Table of minimum direct gaps for crystals that contain sulfur

I calculated the minimum direct gaps of 10 crystals that contain sulfur with PW91, using Quantum ESPRESSO 7.5, and collect the results in the table below. Before these calculations, I had relaxed all structures with PBEsol. The mean atomic mass is given for reference and comes from the chemical formula, not from any calculation.

```
crystal    structure  mean atomic mass (u)  minimum direct gap (eV)
PbS        rock salt                 119.6                     0.31
TlBiS2          R-3m                 119.4                     0.25
MgPbSeS          R3m                  85.6                     1.16
Zn5TeSe3S       Imm2                  72.3                     1.10
La4S3O3         P2/m                  70.0                     1.31
MgSnSeS          R3m                  63.5                     0.67
MgCdSeS          R3m                  61.9                     1.18
MgGeSeS          R3m                  52.0                     1.17
Zn8SeS7         P3m1                  51.7                     1.65
LiSbS2         P-3m1                  48.2                     1.16
```

The mean atomic mass and the minimum direct gap broadly run against each other in this table. A higher mean atomic mass usually comes with a smaller minimum direct gap. I find a departure from this tendency in La4S3O3 and LiSbS2. The mean atomic mass is 70.0 u for La4S3O3 and 48.2 u for LiSbS2, so it is higher for La4S3O3, yet the minimum direct gap of La4S3O3, 1.31 eV, is larger than the 1.16 eV of LiSbS2. The series MgGeSeS 1.17 eV, MgSnSeS 0.67 eV, MgPbSeS 1.16 eV differs only in one element, taken down a group, but the minimum direct gap shows no steady trend along it.